### Films that contain vanadium: work function and surface energy

This memo covers 14 films that contain vanadium. For each, work function and surface energy were calculated with PBE, using CP2K 2026.2.

| crystal | crystal structure | film | work function (eV) | surface energy (J/m²) |
|---|---|---|---|---|
| V2B3(001) | Cmcm | 8.9 Å | 4.84 | 3.7 |
| TaVC2(10-10) | R-3m | 4.4 Å | 4.48 | 3.6 |
| V2C(010) | Pbcn | 11.5 Å | 3.55 | 3.4 |
| VCoSi(010) | Pnma | 3.5 Å | 4.65 | 2.5 |
| ScVC2(10-10) | R-3m | 3.5 Å | 3.10 | 2.3 |
| NbVAsP(100) | Imm2 | 6.6 Å | 4.69 | 2.2 |
| VCo2NiSi2(100) | Pmn2_1 | 3.6 Å | 4.64 | 2.2 |
| VW2N3(010) | Amm2 | 7.1 Å | 4.52 | 2.2 |
| VAl3(100) | I4/mmm | 3.8 Å | 4.49 | 1.9 |
| VCoP2(11-20) | P6_3/mmc | 8.2 Å | 5.07 | 1.9 |
| TiVSi4(010) | Amm2 | 6.9 Å | 4.59 | 1.8 |
| VPt3(111) | Cu3Au type | 4.5 Å | 5.51 | 1.7 |
| VWO4(010) | Cmmm | 6.9 Å | 5.32 | 0.7 |
| Sr2VO4(001) | I4/mmm | 12.8 Å | 1.92 | 0.6 |

- No clear link between the surface energy and the work function appears in these results.
- The surface energy of V2B3(001) is the highest in the set (3.7 J/m²). The surface energy of Sr2VO4(001) is the lowest (0.6 J/m²).
- Grouped by whether they contain carbon: mean surface energy is 3.1 J/m² for the 3 that do and 1.9 J/m² for those that do not.